Here we have calculated the formation energy, density of states near the Fermi level and volume per atom for 13 crystals that contain zirconium, using PBEsol as the method and VASP as the program, and collected the results in a table. The values of mean atomic mass are not outcomes of the calculations but follow from the formula of each crystal. These results do not tell us whether all of the crystals can really be made. Some of them have so far appeared only in calculations.

| crystal | structure | mean atomic mass (u) | formation energy (eV/atom) | DOS within 0.2 eV of the Fermi level (states/eV per atom) | volume per atom (Å³) |
|---|---|---|---|---|---|
| SrZrBi2 | R-3m | 149 | −0.612 | 0.27 | 30.9 |
| Sr3Zr3Sn2C2 | P-4m2 | 80 | −0.210 | 0.56 | 22.7 |
| ZrRuPb2O6 | I4/m | 70 | −1.819 | 0.30 | 13.0 |
| Zr5VC4 | P-3m1 | 56 | −0.645 | 0.32 | 14.6 |
| ZrV2PbO6 | Fm-3m | 50 | −2.085 | 0.55 | 10.9 |
| ZrTe2 | CdI2 type | 115 | −0.890 | 0.35 | 28.5 |
| Zr2HfTiN4 | C2/m | 58 | −1.944 | 0.36 | 11.1 |
| ZrTe | NiAs type | 109 | −0.939 | 0.37 | 23.2 |
| Zr3NbSi4 | Pmmm | 60 | −0.565 | 0.47 | 17.3 |
| MgZrRuSn | F-43m | 84 | −0.235 | 0.45 | 18.2 |
| BaZrPb6 | P4/mmm | 184 | −0.196 | 0.70 | 28.9 |
| ZrHf3C4 | Pmmm | 84 | −1.006 | 0.14 | 12.3 |
| ZrHfSi2Ge2 | C2 | 79 | −0.603 | 0.31 | 16.7 |

If we sort the table by volume per atom, SrZrBi2 comes out on top with 30.9 Å³, and ZrV2PbO6 sits at the bottom with 10.9 Å³. There is a clear trend between the mean atomic mass and the volume per atom. On the whole, the crystals with a higher mean atomic mass also show a larger volume per atom. We should not expect the rule to hold for every pair. For ZrHf3C4 and Zr3NbSi4, the mean atomic mass values are 84 u and 60 u, so ZrHf3C4 has the higher one, but the volume per atom values are 12.3 Å³ and 17.3 Å³, and the volume per atom of ZrHf3C4 is smaller.